### Results for crystals that contain magnesium: band gaps

The calculations used BLYP as implemented in VASP. They were carried out for 11 crystals that contain magnesium. The table gives the resulting band gaps. Each crystal structure was first relaxed with r2SCAN. The present values were calculated afterwards. Mean atomic masses come from the formulas alone. No calculation was needed for them.

\begin{tabular}{lrrr}
\hline
crystal & structure & band gap (eV) & mean atomic mass (u) \\
\hline
Mg3Cd2Te3Se2 & Cm & 1.373 & 83.85 \\
Mg2Cd4Se3S3 & P3m1 & 1.029 & 69.28 \\
Mg2ZnCd3S6 & P2/m & 0.225 & 53.63 \\
Mg2Cu4Se3S3 & P3m1 & 0.000 & 52.99 \\
Mg6Se5S & R3 & 2.853 & 47.73 \\
MgTaNbO6 & P-42\_1m & 2.425 & 43.79 \\
Mg2ZnGe3S6 & P2/m & 0.000 & 43.69 \\
Mg2ZnCu3S6 & P2/m & 0.000 & 41.42 \\
Mg2SnO4 & Imma & 2.938 & 33.05 \\
MgSc2N & P6\_3/mmc & 0.000 & 32.06 \\
MgZnO2 & R3m & 1.702 & 30.42 \\
\hline
\end{tabular}

The mean band gap is 2.355 eV for the 3 crystals that contain oxygen. For the rest it is 0.685 eV. The band gap and the mean atomic mass show no clear relation in this table.

Calculations of this kind leave open whether each crystal can be made. Some of the crystals exist only on paper.